### Computed lattice parameter b, formation energy and minimum direct gap of selected crystals of space group Imm2 that contain oxygen

For 9 crystals of space group Imm2 that contain oxygen, we calculated the lattice parameter b, formation energy and minimum direct gap with LDA, using VASP 6.6.1, and collect the results in the following table. The mean atomic mass in the table is not a result of the calculations. It follows directly from the chemical formula. Calculations of this kind do not show whether all of these crystals can be made, and some of them exist only on paper.

```
crystal    b (Å)  formation energy (eV/atom)  mean atomic mass (u)  minimum direct gap (eV)
SrCaTi2O6   7.60                     -3.5870                  31.9                    2.276
LaScAl2O6   7.33                     -3.6773                  33.4                    3.675
CrWMo2O12   7.34                     -2.1721                  38.7                    0.413
SrCaZr2O6   7.99                     -3.7056                  40.6                    3.687
WMo2TeO12   7.52                     -2.0352                  43.5                    1.153
BaSrZr2O6   8.17                     -3.7139                  50.3                    3.582
SrCaHf2O6   7.93                     -3.8061                  58.1                    4.054
SrCaPb2O6   8.24                     -2.0926                  63.8                    0.693
BaSrPb2O6   8.36                     -2.0960                  73.5                    0.449
```

The minimum direct gap is largest for SrCaHf2O6 (4.054 eV) and smallest for CrWMo2O12 (0.413 eV). Looking down the table, one sees that the minimum direct gap mostly runs opposite to the formation energy: crystals with a higher formation energy usually have a smaller minimum direct gap. A comparison of WMo2TeO12 with CrWMo2O12 runs against this tendency: WMo2TeO12 has a higher formation energy (-2.0352 eV/atom against -2.1721 eV/atom), and yet its minimum direct gap, 1.153 eV, is larger than the 0.413 eV of CrWMo2O12.